**Maximum zone-centre phonon frequency without LO shift, volume per atom and minimum optical phonon frequency of crystals of space group Cmc2_1**

Each row is one of 10 crystals of space group Cmc2_1. The maximum zone-centre phonon frequency without LO shift, volume per atom and minimum optical phonon frequency come from calculations with MACE-MPA-0+D3(BJ). The program was MACE 0.3.16.

```
crystal,"max. phonon at Γ, no LO shift (cm⁻¹)",volume per atom (Å³),min. optical phonon at Γ (cm⁻¹)
ScTaO4,966.8,12.77,56.8
GeSb2O5,800.7,14.45,47.4
Ti2N2O,749.9,15.99,121.2
GaInO3,668.4,12.77,69.6
MgZnCdO3,574.8,13.26,51.2
Li2GeS3,417.8,19.72,68.0
Na2GeS3,400.2,24.41,61.0
GaInS3,370.2,21.98,45.4
Zn3Te2S,291.2,25.06,45.1
Zn2CdTe3,181.7,30.68,32.8
```

Compare the volume per atom with the maximum zone-centre phonon frequency without LO shift. In most cases the crystal whose volume per atom is larger has the lower maximum zone-centre phonon frequency without LO shift. GeSb2O5 is an exception. Its volume per atom is larger than that of GaInO3 (14.45 Å³ against 12.77 Å³). Yet its maximum zone-centre phonon frequency without LO shift is higher: 800.7 cm⁻¹ against 668.4 cm⁻¹. For the 5 crystals that contain oxygen, the volume per atom averages 13.85 Å³. For all the others it averages 24.37 Å³.